### Table of band gaps for crystals of space group R-3

Here we give the band gaps of 11 crystals of space group R-3. The values come from r2SCAN calculations in VASP. The atomic positions and cells had been relaxed with PBE before these runs. Unlike the other columns, the mean atomic mass follows directly from the formula.

```
crystal      band gap (eV)  mean atomic mass (u)
NaNbO3               4.429                    33
BaTiAl2O6            3.715                    34
ZnGeO3               2.737                    37
Gd2MnAlO6            0.000                    49
Ti3SnO8              2.026                    33
V2Te3                0.000                    97
AlGaO3               4.482                    29
Sc4Zr2TiO12          3.420                    32
AlGaS3               1.954                    39
La2MnAlO6            0.000                    46
K2LiOs2O6            0.000                    51
```

As a rule, the mean atomic mass is lower where the band gap is larger. The rule does not always hold. Compare NaNbO3 and Sc4Zr2TiO12: band gap 4.429 eV and 3.420 eV, mean atomic mass 33 u and 32 u. Here the crystal with the larger band gap has the higher mean atomic mass, against the trend.